# Band gaps computed for a set of crystals of space group F-43m

The table lists band gaps for 18 crystals of space group F-43m, calculated with HSE06 in VASP. All crystals were first relaxed with r2SCAN, and the calculations were then performed on the relaxed structures. The mean atomic mass is not a result of the calculations, but follows directly from the chemical formula.

| crystal | band gap (eV) | mean atomic mass (u) |
|---|---|---|
| HfTlIrRu | 0.00 | 169.04 |
| LiLuRhSb | 0.90 | 101.64 |
| TiAlIrRu | 0.96 | 92.03 |
| Ga8Sb7P | 0.33 | 90.07 |
| Li2AuSb | 0.00 | 83.15 |
| Li2AgBi | 0.00 | 82.68 |
| CsRbAgAuCl6 | 0.00 | 73.59 |
| MgIn4HgS8 | 1.91 | 67.19 |
| MgSc4ZnSe8 | 1.47 | 64.38 |
| KBaHfNbO6 | 3.80 | 54.38 |
| SrZrVPbO6 | 0.00 | 53.30 |
| NaLaHfTiO6 | 3.95 | 48.43 |
| BaSrNbAlO6 | 4.49 | 44.08 |
| BaCaZrTiO6 | 3.90 | 41.25 |
| SrCaZrTiO6 | 3.96 | 36.28 |
| ZnCr4CoO8 | 4.19 | 32.88 |
| ZnAl4CdO8 | 5.04 | 29.55 |
| Mg4TiSnO8 | 4.78 | 27.98 |

There is a general tendency for a higher mean atomic mass to go with a smaller band gap. The tendency does not hold for TiAlIrRu and SrZrVPbO6. Although the mean atomic mass of TiAlIrRu is higher (92.03 u compared with 53.30 u), its band gap of 0.96 eV is larger than the 0.00 eV of SrZrVPbO6.

Here, too, the tendency does not hold. For LiLuRhSb, the mean atomic mass is higher than for Li2AgBi (101.64 u and 82.68 u), whereas the band gap is larger (0.90 eV and 0.00 eV). Of the crystals in the table, 9 contain oxygen. Their mean band gap is 3.79 eV, against 0.62 eV for the others.